For 9 crystals that contain oxygen, the table gives density, Young's modulus and transverse speed of sound. The values come from PET-MAD-S 1.6 calculations that I run in UPET.

```
crystal,density (g/cm³),Young's modulus (GPa),transverse speed of sound (km/s)
ZrO2 (fluorite),6.2,337.44,4.62
AlPO4 (I-4),2.2,57.45,3.36
ZrHfGe2O8 (I-4),7.2,260.67,3.71
Mg4As2O9 (P-3c1),4.4,242.69,4.68
AgWO3 (cubic perovskite),9.6,234.72,3.03
SrTiO3 (cubic perovskite),5.1,282.71,4.74
BaSeO3 (P2_1/m),5.0,66.99,2.28
TaVIn2O8 (Amm2),5.8,105.52,2.67
HfWO5 (Pmma),8.4,229.74,3.24
```

On the whole, the Young's modulus rises with the transverse speed of sound: where the transverse speed of sound is higher, the Young's modulus tends to be higher too. Compare AlPO4 with AgWO3. The transverse speed of sound is 3.36 km/s for AlPO4 and 3.03 km/s for AgWO3. The Young's modulus is 57.45 GPa and 234.72 GPa. So AlPO4 has the higher transverse speed of sound and yet the lower Young's modulus. AlPO4 has the lowest Young's modulus, 57.45 GPa, and ZrO2 the highest, 337.44 GPa.